Calculated density and volume per atom of crystals of space group P3m1

Values: density and volume per atom of 17 crystals of space group P3m1, obtained from MACE-MPA-0 calculations run in MACE 0.3.16.

```
crystal	density (g/cm³)	volume per atom (Å³)
AlInSbAs	4.7	29.67
MgZnTe2	4.4	32.22
GaInBiP	5.8	30.13
HfSi2GeSe8	2.5	51.97
CdHg2Te2Se	6.8	34.75
Al2GaInSb4	4.8	31.35
HgCdSe2	6.4	30.69
YZr2V	5.9	22.69
Cd3HgSe2S2	5.5	28.44
MgZn2O3	4.6	12.32
HfWN	15.4	13.55
ZnCd2TeSe2	5.3	29.98
NaAlGaAgO4	5.0	12.05
SrMgCuSb2	4.9	28.30
Mn2AsCl	3.7	24.61
SrCdSnH2	5.6	19.12
MgZnGeO3	4.3	13.57
```

Sorting by volume per atom gives no clear order in density. Density in g/cm³ equals 1.6605 times the mean atomic mass in u divided by the volume per atom in Å³.

Similar in volume per atom, at 13.55 Å³ and 13.57 Å³, HfWN and MgZnGeO3 differ clearly in density, at 15.4 g/cm³ and 4.3 g/cm³. HfWN has the highest density in the table, 15.4 g/cm³, and HfSi2GeSe8 the lowest, 2.5 g/cm³.